Using SIESTA 5.4.2 and PBEsol+D3, I worked out the density and volume per atom of 19 crystals that contain calcium. The results are gathered in the table. I include the mean atomic mass for reference. It depends only on the formula.

<table>
<tr><th>crystal</th><th>structure</th><th>density (g/cm³)</th><th>mean atomic mass (u)</th><th>volume per atom (Å³)</th></tr>
<tr><td>Ca2AuSb</td><td>Heusler</td><td>6.6</td><td>99.72</td><td>24.945</td></tr>
<tr><td>CaI2</td><td>P6_3mc</td><td>4.3</td><td>97.96</td><td>37.977</td></tr>
<tr><td>Ca2MgHgI2N2</td><td>Cmm2</td><td>4.9</td><td>73.36</td><td>25.087</td></tr>
<tr><td>Na3CaLuSe4</td><td>P-43m</td><td>3.9</td><td>66.66</td><td>28.625</td></tr>
<tr><td>CaSe2</td><td>I4/mmm</td><td>4.6</td><td>66.01</td><td>24.067</td></tr>
<tr><td>Ca3SnO</td><td>Pm-3m</td><td>4.0</td><td>50.99</td><td>21.373</td></tr>
<tr><td>SrCaS2</td><td>P4/mmm</td><td>3.3</td><td>47.95</td><td>24.240</td></tr>
<tr><td>CaSn2O5</td><td>C2/c</td><td>5.4</td><td>44.69</td><td>13.855</td></tr>
<tr><td>Ca6SiSnO2</td><td>P4/mmm</td><td>3.4</td><td>41.93</td><td>20.632</td></tr>
<tr><td>Ca3GeO</td><td>Pm-3m</td><td>3.5</td><td>41.77</td><td>20.066</td></tr>
<tr><td>CaCdF4</td><td>Pmmn</td><td>4.8</td><td>38.08</td><td>13.160</td></tr>
<tr><td>CaGaSiH</td><td>P3m1</td><td>3.5</td><td>34.72</td><td>16.280</td></tr>
<tr><td>Ca3SiO</td><td>Imma</td><td>2.7</td><td>32.86</td><td>19.934</td></tr>
<tr><td>CaF2</td><td>Pnnm</td><td>2.8</td><td>26.02</td><td>15.388</td></tr>
<tr><td>CaF2</td><td>rutile</td><td>2.8</td><td>26.02</td><td>15.410</td></tr>
<tr><td>CaF2</td><td>Pnma</td><td>3.6</td><td>26.02</td><td>11.898</td></tr>
<tr><td>K2CaC2O6</td><td>R-3m</td><td>2.7</td><td>21.66</td><td>13.321</td></tr>
<tr><td>CaHF</td><td>half-Heusler</td><td>2.6</td><td>20.03</td><td>12.925</td></tr>
<tr><td>Ca4H7F</td><td>P-43m</td><td>2.0</td><td>15.53</td><td>12.691</td></tr>
</table>

- The largest volume per atom in the table belongs to CaI2, at 37.977 Å³, and the smallest to CaF2 (Pnma), at 11.898 Å³.
- I see a general tendency for the mean atomic mass to be higher when the volume per atom is larger. It is a tendency, not a law.
- The rule does not hold for Ca3SiO compared with CaSn2O5. Its volume per atom is larger (19.934 Å³ versus 13.855 Å³), but its mean atomic mass is lower (32.86 u versus 44.69 u).
- The 6 crystals that contain fluorine average 13.579 Å³ in volume per atom. The remaining ones average 22.339 Å³.